Listed are 10 crystals that contain tantalum with their minimum direct gaps, as calculated with PBE0 in VASP 6.6.1. Before the calculations, each structure was relaxed with PBEsol. Unlike the other columns, the mean atomic mass comes from the formula alone.

| crystal | structure | minimum direct gap (eV) | mean atomic mass (u) |
|---|---|---|---|
| Sr2TaAlO6 | R-3 | 5.935 | 48 |
| Sr2ScTaO6 | C2/c | 5.790 | 50 |
| YTaO4 | I-4m2 | 5.257 | 56 |
| TaAlO4 | I-4m2 | 4.740 | 45 |
| TaNbO5 | Pm | 4.503 | 51 |
| TaSbO5 | Pm | 4.264 | 55 |
| Rb2TaNbO6 | Fm-3m | 3.744 | 54 |
| Cs2TaNbO6 | Fm-3m | 3.414 | 64 |
| TaGaCd2P4 | Pmm2 | 1.716 | 75 |
| Ca2TaBiO6 | P2_1/c | 1.605 | 57 |

- Of the crystals listed, Sr2TaAlO6 has the largest minimum direct gap (5.935 eV) and Ca2TaBiO6 the smallest minimum direct gap (1.605 eV).
- Where the mean atomic mass is higher, the minimum direct gap is mostly smaller.
- Sr2ScTaO6 departs from this. Its mean atomic mass is higher than that of TaAlO4 (50 u against 45 u), yet its minimum direct gap is larger (5.790 eV against 4.740 eV).
- YTaO4 is a further exception: its mean atomic mass is higher than that of TaNbO5 (56 u against 51 u), yet its minimum direct gap is larger (5.257 eV against 4.503 eV).
- With almost equal mean atomic mass, 56 u for YTaO4 and 57 u for Ca2TaBiO6, the two differ clearly in minimum direct gap: 5.257 eV against 1.605 eV.